Consider 8 crystals of space group P3m1. For each of them, maximum zone-centre phonon frequency without LO shift and bulk modulus were calculated with PET-OMat-S, using UPET 0.3.1, and the results are collected in the table.

```
crystal	max. phonon at Γ, no LO shift (cm⁻¹)	bulk modulus (GPa)
Zn3TeS2	312	55.6
K3NaAg8	152	31.2
Si5Ge5Sn2	430	60.7
Zn6Se5S	302	56.6
RuRe	213	307.1
Si14GeC	708	87.8
Mn3Cu2PtSb3	193	80.2
Li18Ga5Si3	433	30.8
```

Of all entries, RuRe shows the highest bulk modulus (307.1 GPa), while Li18Ga5Si3 shows the lowest (30.8 GPa). Within this table, bulk modulus and maximum zone-centre phonon frequency without LO shift show no clear relation. For K3NaAg8 the bulk modulus is 31.2 GPa, for Li18Ga5Si3 it is 30.8 GPa, nearly equal. Their maximum zone-centre phonon frequency without LO shift, however, is 152 cm⁻¹ and 433 cm⁻¹ respectively.